Calculated distance to the site's neighbours and change in volume per atom of point defects in crystals that contain sulfur

In the table that follows, 12 point defects in crystals that contain sulfur are listed together with their distance to the site's neighbours and change in volume per atom. These values were not measured but calculated, with rev-vdW-DF2 in VASP 6.6.1.

| crystal | crystal structure | defect | mean distance to neighbours (Å) | change in volume (%) |
|---|---|---|---|---|
| ZnPbS2 | R3m | F-doped, cell of 28 atoms | 2.2669 | −1.3 |
| ZrTiSeS3 | P3m1 | V-doped, cell of 24 atoms | 2.4078 | −3.5 |
| NbReW2S8 | Pmm2 | Ta-doped, cell of 24 atoms | 2.4527 | 1.3 |
| Hf2Se3S | P3m1 | V-doped, cell of 24 atoms | 2.5100 | −2.7 |
| WMoTe3S | P3m1 | V-doped, cell of 24 atoms | 2.5520 | −0.2 |
| NbMoSe2S2 | P-6m2 | In-doped, cell of 24 atoms | 2.7076 | 2.8 |
| ZrSn3S8 | C2/m | 6.25% Sb | 2.7243 | 5.8 |
| SnSeS | P3m1 | Bi-doped, cell of 24 atoms | 2.7605 | 0.9 |
| Ge4TeSe2S | Pm | 25% Ga | 2.7737 | −3.2 |
| W4Te3S5 | P3m1 | 11.1% Sb | 2.8004 | −0.5 |
| In4Se3S | P3m1 | 8.33% Br | 2.8932 | 0.6 |
| Ge8Se7S | Pm | 7.14% Br | 2.9175 | −1.2 |

The distance to the site's neighbours and the change in volume per atom did not show any clear connection here.